## Calculated surface energy, density of states near the Fermi level and band gap of films that contain mercury

The table below lists the surface energy, density of states near the Fermi level and band gap of 9 films that contain mercury, all calculated with PBE in VASP.

| crystal | crystal structure | film | surface energy (J/m²) | DOS within 0.2 eV of the Fermi level (states/eV per atom) | band gap (eV) |
|---|---|---|---|---|---|
| GaHg(001) | P2_13 | 5.7 Å | 0.160 | 0.380 | 0.000 |
| NaHg2(10-11) | P6/mmm | 10.7 Å | 0.236 | 0.379 | 0.000 |
| MgHg2(110) | I4/mmm | 13.8 Å | 0.268 | 0.345 | 0.000 |
| CdHg(11-20) | R-3m | 10.6 Å | 0.279 | 0.371 | 0.000 |
| SrHg(110) | CsCl type | 11.4 Å | 0.491 | 0.856 | 0.000 |
| LaHg(110) | CsCl type | 8.3 Å | 0.660 | 1.240 | 0.000 |
| Ni2HgSi(110) | P4/mmm | 12.1 Å | 0.892 | 0.488 | 0.000 |
| HgPd2Pt(010) | C2/m | 8.7 Å | 1.172 | 1.151 | 0.000 |
| Zr4CuHg(101) | P4/mmm | 9.3 Å | 1.673 | 1.041 | 0.000 |

The surface energy ranges from 0.160 J/m² for GaHg(001) up to 1.673 J/m² for Zr4CuHg(101). Crystals with a higher density of states near the Fermi level mostly have a higher surface energy as well. GaHg(001) and MgHg2(110) go against this. Although GaHg(001) has the higher density of states near the Fermi level of the two (0.380 states/eV per atom and 0.345 states/eV per atom), its surface energy of 0.160 J/m² is lower than the 0.268 J/m² of MgHg2(110). Likewise, LaHg(110) has a higher density of states near the Fermi level than Zr4CuHg(101) (1.240 states/eV per atom and 1.041 states/eV per atom), while its surface energy is lower: 0.660 J/m² for LaHg(110) and 1.673 J/m² for Zr4CuHg(101).